**Density, mean nearest-neighbour distance and net spin moment per atom of crystals that contain titanium**

For 11 crystals that contain titanium I calculated the density, mean nearest-neighbour distance and net spin moment per atom with PBE, using VASP, and collected the results below.

```
crystal     structure  density (g/cm³)  mean nearest-neighbour distance (Å)  net moment per atom (μB)
Ti2AlCo           R3m            4.999                                2.581                      0.06
Sr2TiVO6       P4/mmm            5.152                                2.104                      0.09
Ti3AlO6            R3            4.352                                1.953                      0.14
TiNiCuW         F-43m           10.578                                2.623                      0.14
Hf2TiMoO8        P2/m            7.284                                2.026                      0.17
TiVO4              Pc            4.315                                1.853                      0.17
Zr3Ti3CrN7         Cm            6.273                                2.135                      0.17
CaTiRuPbO6        I-4            6.757                                2.091                      0.20
TiF3        ReO3 type            2.827                                1.975                      0.25
TiAlCoIr         P4mm            9.983                                2.574                      0.26
Ti3Ni2          P-3m1            5.614                                2.531                      0.46
```

Ti3Ni2 has the largest net spin moment per atom in the table at 0.46 μB, and Ti2AlCo the smallest at 0.06 μB. I don't see any clear relation between net spin moment per atom and density in this table.